For 6 crystals of three elements the table gives density, volume per atom and formation energy. The numbers were calculated with PBEsol, run in GPAW 26.7.0. The formula alone gives the mean atomic mass. It does not depend on the calculations.

| crystal | structure | density (g/cm³) | mean atomic mass (u) | volume per atom (Å³) | formation energy (eV/atom) |
|---|---|---|---|---|---|
| AlIn3As4 | P3m1 | 5.21 | 83.9 | 26.7 | −0.23 |
| LiNbS2 | P3m1 | 4.30 | 41.0 | 15.8 | −1.21 |
| Zn2PdPt | Cmcm | 12.98 | 108.1 | 13.8 | −0.58 |
| ZnCoO2 | P3m1 | 5.64 | 39.1 | 11.5 | −0.99 |
| NbWO4 | P-42_1m | 8.31 | 56.8 | 11.3 | −2.30 |
| ZrSiO4 | I4_1/a | 5.18 | 30.6 | 9.8 | −3.15 |

The largest volume per atom belongs to AlIn3As4, at 26.7 Å³, and the smallest volume per atom to ZrSiO4, at 9.8 Å³. As the volume per atom goes up, the formation energy mostly goes up with it. LiNbS2 breaks this: its volume per atom is larger than that of Zn2PdPt, 15.8 Å³ against 13.8 Å³, yet its formation energy is lower, −1.21 eV/atom against −0.58 eV/atom. Same volume per atom roughly, 11.5 Å³ for ZnCoO2 and 11.3 Å³ for NbWO4, but a clear gap in formation energy, −0.99 eV/atom against −2.30 eV/atom. For the 3 crystals that contain oxygen, the mean volume per atom comes to 10.9 Å³. The others average 18.8 Å³.